# Table of calculated distance to the site's neighbours and change in volume per atom for point defects in crystals that contain iridium

Listed below are 11 point defects in crystals that contain iridium together with their distance to the site's neighbours and change in volume per atom. Each value is the result of a PBEsol calculation performed in GPAW 26.7.0.

```
crystal,crystal structure,defect,mean distance to neighbours (Å),change in volume (%)
BaGa6Ir,P4/mmm,"K-doped, cell of 32 atoms",3.4372,-0.29
ZnIr2B2,I4/mmm,"Au-doped, cell of 25 atoms",2.7806,2.25
IrSi,P2_13,"Zn-doped, cell of 32 atoms",2.7349,0.81
IrSn2,fluorite,6.25% Sb,2.7258,0.15
PdPtIr2Si4,Pm,25% In,2.7202,7.73
Rh2Ir,CdI2 type,"25% Ag, −1.6% biaxial strain in the (0001) plane",2.7064,0.59
GaIr,CsCl type,"Cu-doped, cell of 32 atoms",2.5766,-0.31
Al3CuIr2Ru2,I-4m2,16.7% Ge,2.5608,0.20
Co2Ir,P-3m1,"25% Ni, −0.8% biaxial strain in the (0001) plane",2.5568,-1.28
Al4CuIr,I422,"Ni-doped, cell of 24 atoms",2.5029,-1.65
LiBeCuIr,F-43m,25% Ni,2.3797,-1.28
```

In general, the distance to the site's neighbours is larger where the change in volume per atom is larger, with some exceptions. Not every pair follows the trend, however. PdPtIr2Si4 with 25% In has a larger change in volume per atom than K-doped BaGa6Ir, with 7.73 % compared with -0.29 %, but its distance to the site's neighbours of 2.7202 Å is smaller than the 3.4372 Å of K-doped BaGa6Ir. Of the crystals in the table, PdPtIr2Si4 with 25% In has the largest change in volume per atom at 7.73 %, and Ni-doped Al4CuIr the smallest at -1.65 %.